Formation energy, density, mean nearest-neighbour distance and maximum atomic spin moment in crystals of three elements, calculated values

Values of formation energy, density, mean nearest-neighbour distance and maximum atomic spin moment for 8 crystals of three elements. They were calculated in VASP with PBEsol.

<table>
<tr><th>crystal</th><th>structure</th><th>formation energy (eV/atom)</th><th>density (g/cm³)</th><th>mean nearest-neighbour distance (Å)</th><th>max. spin moment of an atom (μB)</th></tr>
<tr><td>MnCo9Pt2</td><td>P-3m1</td><td>0.020</td><td>11.88</td><td>2.49</td><td>2.7</td></tr>
<tr><td>Fe3Co2Pd</td><td>P4/mmm</td><td>−0.006</td><td>9.26</td><td>2.45</td><td>2.8</td></tr>
<tr><td>Ta2CuO6</td><td>P4_2/mnm</td><td>−2.357</td><td>8.48</td><td>1.99</td><td>0.6</td></tr>
<tr><td>InFe6Si</td><td>R-3m</td><td>−0.078</td><td>8.41</td><td>2.37</td><td>2.4</td></tr>
<tr><td>Fe3NiO</td><td>Pm-3m</td><td>−0.206</td><td>7.66</td><td>2.03</td><td>2.4</td></tr>
<tr><td>InCuF4</td><td>R-3m</td><td>−1.858</td><td>5.79</td><td>2.19</td><td>0.1</td></tr>
<tr><td>TiAlCu</td><td>Imma</td><td>−0.320</td><td>5.38</td><td>2.59</td><td>0.6</td></tr>
<tr><td>Rb2MnF4</td><td>I4/mmm</td><td>−2.595</td><td>4.11</td><td>2.29</td><td>4.5</td></tr>
</table>

There is a tendency here. Crystals with a higher density usually have a higher formation energy. An example that breaks the trend is Ta2CuO6, whose density of 8.48 g/cm³ is higher than the 7.66 g/cm³ of Fe3NiO, but whose formation energy of −2.357 eV/atom is lower than the −0.206 eV/atom of Fe3NiO.